The work function and density of states near the Fermi level of films with (100) faces

The table below lists the work function and density of states near the Fermi level of 7 films with (100) faces, all calculated with r2SCAN+D3(BJ) in VASP 6.6.1. Before these calculations, the structures were relaxed with a different method, r2SCAN.

```json
[
  {"crystal": "NaAlSi(100)", "crystal structure": "P4/nmm", "film": "10.3 Å", "work function (eV)": 3.560, "DOS within 0.2 eV of the Fermi level (states/eV per atom)": 0.1},
  {"crystal": "SrAuSi3(100)", "crystal structure": "I4mm", "film": "4.4 Å", "work function (eV)": 4.089, "DOS within 0.2 eV of the Fermi level (states/eV per atom)": 0.5},
  {"crystal": "AlCuAg(100)", "crystal structure": "I4mm", "film": "7.8 Å", "work function (eV)": 4.109, "DOS within 0.2 eV of the Fermi level (states/eV per atom)": 0.3},
  {"crystal": "Mg2Cu2SnSb(100)", "crystal structure": "Pmn2_1", "film": "8.7 Å", "work function (eV)": 4.319, "DOS within 0.2 eV of the Fermi level (states/eV per atom)": 0.4},
  {"crystal": "GaSb(100)", "crystal structure": "I-4m2", "film": "10.9 Å", "work function (eV)": 4.529, "DOS within 0.2 eV of the Fermi level (states/eV per atom)": 0.3},
  {"crystal": "MgAlB4(100)", "crystal structure": "Immm", "film": "9.1 Å", "work function (eV)": 4.679, "DOS within 0.2 eV of the Fermi level (states/eV per atom)": 0.2},
  {"crystal": "Cu3Ge(100)", "crystal structure": "Pmmn", "film": "10.4 Å", "work function (eV)": 4.803, "DOS within 0.2 eV of the Fermi level (states/eV per atom)": 0.3}
]
```

Neither a rising nor a falling tendency of the work function with the density of states near the Fermi level can be made out in these data. At 4.803 eV, the work function of Cu3Ge(100) is largest among these crystals, and at 3.560 eV, that of NaAlSi(100) is smallest.